### Computed density, formation energy and lattice parameter a for a set of crystals of space group Fm-3m that contain chlorine

The following values of density, formation energy and lattice parameter a for 8 crystals of space group Fm-3m that contain chlorine are calculated, not measured. The calculations used SevenNet-l3i5 as implemented in SevenNet. The mean atomic mass given for each crystal follows from its formula alone.

```
crystal	density (g/cm³)	formation energy (eV/atom)	a (Å)	mean atomic mass (u)
K2CuBiCl6	3.27	-1.2916	10.4617	56.34
K2ReCl6	3.07	-1.3247	10.1046	53.01
Rb2TeCl6	2.89	-1.3253	10.5574	56.80
Rb2WCl6	3.47	-1.4314	10.2801	63.05
Cs2TlBiCl6	3.82	-1.4871	11.5777	89.19
Na6Te2ClO8F	2.98	-1.5729	10.8633	31.98
Na6Se2ClO8F	2.75	-1.5771	10.4975	26.57
Na6S2ClO8F	2.41	-1.9357	10.2020	21.36
```

The density is highest for Cs2TlBiCl6, at 3.82 g/cm³, and lowest for Na6S2ClO8F, at 2.41 g/cm³. As a rule, though not always, a higher density comes with a higher mean atomic mass. K2ReCl6 does not follow this pattern: its density is higher than that of Rb2TeCl6 (3.07 g/cm³ against 2.89 g/cm³), yet its mean atomic mass is lower (53.01 u against 56.80 u). The lower density of Rb2TeCl6 compared with K2ReCl6, despite its heavier atoms, comes from its larger volume per atom, 32.69 Å³ against 28.66 Å³. As density is mean atomic mass over volume per atom, this accounts for the difference.